The table covers 8 crystals of space group P3m1. Its columns give the minimum direct gaps, as calculated with PBE0@PBE in GPAW. Structure relaxation was done earlier, with r2SCAN. The mean atomic mass depends only on the formula. The calculations do not affect it.

```
crystal,minimum direct gap (eV),mean atomic mass (u)
Zn3Cd3Te5Se,1.67,104.20
Ga6As5P,2.02,68.66
Cd3HgS4,2.18,83.26
ZnCd2HgS4,2.31,77.38
Mg3Zn2CdTe6,2.65,90.14
Mg3Se2S,4.34,43.82
LuYO3,6.61,62.37
ZrSi2GeO8,6.73,29.00
```

ZrSi2GeO8 has the largest minimum direct gap in the table (6.73 eV). The smallest belongs to Zn3Cd3Te5Se (1.67 eV). Most crystals with a higher mean atomic mass show a smaller minimum direct gap. Mg3Zn2CdTe6 and Ga6As5P are an exception. Mg3Zn2CdTe6 has the higher mean atomic mass (90.14 u against 68.66 u). Yet its minimum direct gap is larger, at 2.65 eV against 2.02 eV. The 4 crystals that contain cadmium have a mean minimum direct gap of 2.20 eV. The others have a mean of 4.92 eV.